Table of minimum optical phonon frequency, density, effective hole mass and refractive index for crystals that contain hafnium

For 7 crystals that contain hafnium, minimum optical phonon frequency, density, effective hole mass and refractive index were calculated with PBEsol using VASP and are tabulated below.

```
crystal            min. optical phonon at Γ (cm⁻¹)  density (g/cm³)  hole mass (mₑ)  long-wavelength refractive index
HfBN2Cl (I-4m2)                                159             6.34             1.0                             2.480
HfSnS4 (I-4)                                    63             4.26             1.0                             2.411
ZrHf2SnO8 (I-42m)                               52             8.67             1.5                             2.284
HfTiSn2O6 (Amm2)                              -100             6.99             0.5                             2.594
HfSi2SnO8 (Immm)                                59             6.64             1.5                             2.051
HfSi5N8 (F-43m)                                195             5.59             1.4                             2.490
Hf2GeSnO8 (Cmmm)                                82             8.07             1.7                             2.147
```

The highest refractive index belongs to HfTiSn2O6, at 2.594. The lowest refractive index belongs to HfSi2SnO8, at 2.051. Crystals with a higher refractive index mostly have a smaller effective hole mass. HfSi5N8 is an exception: its refractive index is higher than that of HfSnS4 (2.490 against 2.411), yet its effective hole mass is larger (1.4 mₑ against 1.0 mₑ). The 4 crystals that contain oxygen have a mean refractive index of 2.269, the others one of 2.460. A negative phonon frequency in the table marks an imaginary mode, which means that the structure is not stable as given.